**Calculated ionisation energy, electron affinity and minimum direct gap of sheets that contain tellurium**

We consider 8 sheets that contain tellurium. For each of them, ionisation energy, electron affinity and minimum direct gap were calculated with WC, using Quantum ESPRESSO. The crystal structures were relaxed beforehand with PBE.

```
crystal      ionisation energy (eV)  electron affinity (eV)  minimum direct gap (eV)
Sc4Te3Se3                      5.53                     4.9                     0.66
Bi3AsTe3Se3                    5.43                     4.8                     0.80
Bi3SbTe3Se3                    5.40                     5.0                     0.80
ScSbTe2Se                      5.20                     4.7                     0.86
SbAsTe2Se                      5.00                     4.3                     0.88
GeTe                           4.31                     3.5                     0.89
BiSbTe2Se                      5.24                     4.6                     1.02
PtTe2                          4.83                     4.1                     1.03
```

The largest electron affinity in the table belongs to Bi3SbTe3Se3, at 5.0 eV. The smallest belongs to GeTe, at 3.5 eV. The electron affinity and the ionisation energy go roughly hand in hand here. A larger electron affinity generally comes with a higher ionisation energy.

An example against the trend is Bi3SbTe3Se3 compared with Sc4Te3Se3. With 5.0 eV against 4.9 eV, Bi3SbTe3Se3 has the larger electron affinity. Its ionisation energy, however, is lower: 5.40 eV against 5.53 eV. Of the crystals in the table, 3 contain bismuth. Their average electron affinity is 4.8 eV. For the remaining crystals the average is 4.3 eV.